The table lists the density and volume per atom of 10 crystals that contain aluminium, calculated with SCAN in VASP 6.6.1. The column of mean atomic mass is derived from the chemical formula alone.

```
crystal            density (g/cm³)  volume per atom (Å³)  mean atomic mass (u)
Nb3Al (Pm-3n)                 7.36                  17.2                  76.4
AlGaRu2 (Heusler)             9.45                  13.1                  74.7
LiAl (Fd-3m)                  1.78                  15.8                  17.0
ZrAl3 (I4/mmm)                4.11                  17.4                  43.0
Nb3Al2Mo3 (R32)               7.93                  16.2                  77.6
GaAl3As4 (P-43m)              4.10                  22.8                  56.3
ZnAlPS (R3m)                  3.24                  19.9                  38.8
Al2W3Mo3 (R32)               12.37                  15.0                 111.7
AlPt (CsCl type)             13.24                  13.9                 111.0
NbAlRu (Amm2)                 7.97                  15.3                  73.7
```

Values of the volume per atom range from 13.1 Å³ for AlGaRu2 to 22.8 Å³ for GaAl3As4. The density and the volume per atom tend to move in opposite directions, a higher density usually being accompanied by a smaller volume per atom. The tendency does not hold for ZrAl3 compared with LiAl. With density values of 4.11 g/cm³ and 1.78 g/cm³, their volumes per atom are 17.4 Å³ and 15.8 Å³, so the volume per atom of ZrAl3 is larger. ZrAl3 is denser than LiAl despite its larger volume per atom. This is because its atoms are heavier on average (43.0 u against 17.0 u), and density is mean atomic mass divided by volume per atom.